### Calculated gap between filled and empty levels and defect formation energy of point defects in crystals that contain selenium

The table below summarises the gap between filled and empty levels and defect formation energy of 10 point defects in crystals that contain selenium. All values were obtained from PBE+D3(BJ) calculations performed in GPAW.

```
crystal     crystal structure                                                      defect  gap between filled and empty levels (eV)  defect formation energy (eV)
Mo2TeSe2S                P3m1  Te-on-Mo antisite (next to 3 S and 3 Se), cell of 24 atoms                                      0.02                         4.944
W2Mo2TeSe7                 Pm  Se-on-W antisite (next to 5 Se and 1 Te), cell of 24 atoms                                      0.00                         4.375
Mo2TeSeS2                P3m1         Mo vacancy (next to 3 S and 3 Te), cell of 23 atoms                                      0.00                         3.998
Ga2SeS                   P3m1                  Ga vacancy (site 8 of 8), cell of 47 atoms                                      0.00                         3.066
GaInSeS                 P-3m1                                Ga vacancy, cell of 31 atoms                                      0.00                         2.519
Bi4Se3                   R-3m                  Se vacancy (3-fold site), cell of 27 atoms                                      0.03                         2.007
Sb2TeSeS                  R3m            S-on-Sb antisite (6-fold site), cell of 35 atoms                                      0.00                         1.641
Ga8Se7S                  P3m1                           Se interstitial, cell of 49 atoms                                      0.85                         1.625
Sb2Te2Se                   Cm                  Se vacancy (site 2 of 3), cell of 29 atoms                                      0.16                         1.591
Ga3InSe2S2               P3m1            S-on-Se antisite (site 1 of 2), cell of 32 atoms                                      0.93                        -0.304
```

The highest defect formation energy in the table belongs to the Te-on-Mo antisite in Mo2TeSe2S (4.944 eV), and the lowest to the S-on-Se antisite in Ga3InSe2S2 (-0.304 eV). A higher defect formation energy is, for the most part, accompanied by a smaller gap between filled and empty levels.

Comparing the Te-on-Mo antisite in Mo2TeSe2S with the Ga vacancy in Ga2SeS illustrates a departure from the trend. With a defect formation energy of 4.944 eV against 3.066 eV, the Te-on-Mo antisite in Mo2TeSe2S might be expected to follow the pattern, yet its gap between filled and empty levels of 0.02 eV is larger than the 0.00 eV found for the Ga vacancy in Ga2SeS. The defect formation energy of the S-on-Sb antisite in Sb2TeSeS (1.641 eV) is very close to that of the Se interstitial in Ga8Se7S (1.625 eV), whereas their gaps between filled and empty levels are distinctly different, at 0.00 eV and 0.85 eV respectively. The defects are neutral throughout, and the reported energies assume exchange of atoms with the pure elements.